## Computed density of states near the Fermi level, mean nearest-neighbour distance and formation energy for a set of crystals that contain titanium

Calculations with BEEF-vdW in VASP 6.6.1 give the density of states near the Fermi level, mean nearest-neighbour distance and formation energy of the 7 crystals that contain titanium listed below. The mean atomic mass is not a calculated result. It follows directly from the formula.

```
crystal             DOS within 0.2 eV of the Fermi level (states/eV per atom)  mean nearest-neighbour distance (Å)  formation energy (eV/atom)  mean atomic mass (u)
TiTaAlC (P6_3mc)                                                         0.35                               2.3165                      −0.676                 66.95
Ti3Co2Cu (P4/mmm)                                                        1.27                               2.5929                      −0.254                 54.17
BaNaTi2O6 (P4/mmm)                                                       0.52                               2.1517                      −2.729                 35.20
Ti3N (P6_322)                                                            0.62                               2.0767                      −0.924                 39.40
Ti3CN2 (Immm)                                                            0.38                               2.1304                      −1.433                 30.60
Ti3Al4 (I4/mmm)                                                          0.80                               2.7807                      −0.211                 35.93
Ti3Ru4 (I4/mmm)                                                          1.13                               2.5939                      −0.271                 78.27
```

There is a tendency for the mean nearest-neighbour distance to be larger in crystals whose formation energy is higher. Ti3N and BaNaTi2O6 go against the tendency. With −0.924 eV/atom against −2.729 eV/atom, the formation energy of Ti3N is higher, while its mean nearest-neighbour distance, 2.0767 Å, is smaller than that of BaNaTi2O6, 2.1517 Å. Ti3Al4 has the largest mean nearest-neighbour distance in the table, 2.7807 Å, and Ti3N has the smallest, at 2.0767 Å.